Calculated substitution energy and change in volume per atom of nitrogen-doped crystals

The table below lists 12 nitrogen-doped crystals with their substitution energy and change in volume per atom, all calculated with PBEsol in VASP 6.6.1.

```
crystal,crystal structure,defect,substitution energy (eV),change in volume (%)
HfTiW2O8,Cmmm,"N-doped, cell of 24 atoms",2.958,0.09
Zr2HfGeO8,I-4,"N-doped, cell of 24 atoms",5.317,1.42
ScTaO4,I-4m2,"N-doped, cell of 30 atoms",5.159,0.53
Zn2Al3GaO8,R-3m,"N-doped, cell of 28 atoms",5.285,0.47
LaTi2BiO6,R32,"N-doped, cell of 30 atoms",2.223,0.10
Mg3Zn5O8,Pm,"N-doped, cell of 32 atoms",4.487,-0.08
GaInSbP,P3m1,"N-doped, cell of 32 atoms",1.095,-3.01
K3AuO,Pm-3m,"N-doped, cell of 35 atoms",5.194,1.16
MgZnO2,Pmmn,"N-doped, −2% biaxial strain in the (010) plane, cell of 32 atoms",4.954,-0.06
Si3GeO8,C2/m,"N-doped, cell of 36 atoms",4.497,0.60
Mg2TiO4,Imma,"N-doped, cell of 28 atoms",5.749,1.03
GeO2,Pbcn,"N-doped, cell of 24 atoms",4.188,0.86
```

Looking at the change in volume per atom, N-doped Zr2HfGeO8 comes out on top with 1.42 %, and N-doped GaInSbP comes last with -3.01 %. Crystals with a larger change in volume per atom tend to have a higher substitution energy as well, though not in every case.

The trend does not hold for N-doped LaTi2BiO6 and N-doped Mg3Zn5O8. The change in volume per atom is 0.10 % for N-doped LaTi2BiO6 and -0.08 % for N-doped Mg3Zn5O8, while the substitution energy is 2.223 eV for N-doped LaTi2BiO6, which is lower than the 4.487 eV of N-doped Mg3Zn5O8. A further exception shows up for N-doped GeO2 and N-doped Zn2Al3GaO8. With 0.86 % against 0.47 %, N-doped GeO2 has the larger change in volume per atom of the two, while its substitution energy (4.188 eV) is lower than that of N-doped Zn2Al3GaO8 (5.285 eV).

For the defects, we take the neutral charge state and measure energies against the pure elements as the source and sink of atoms.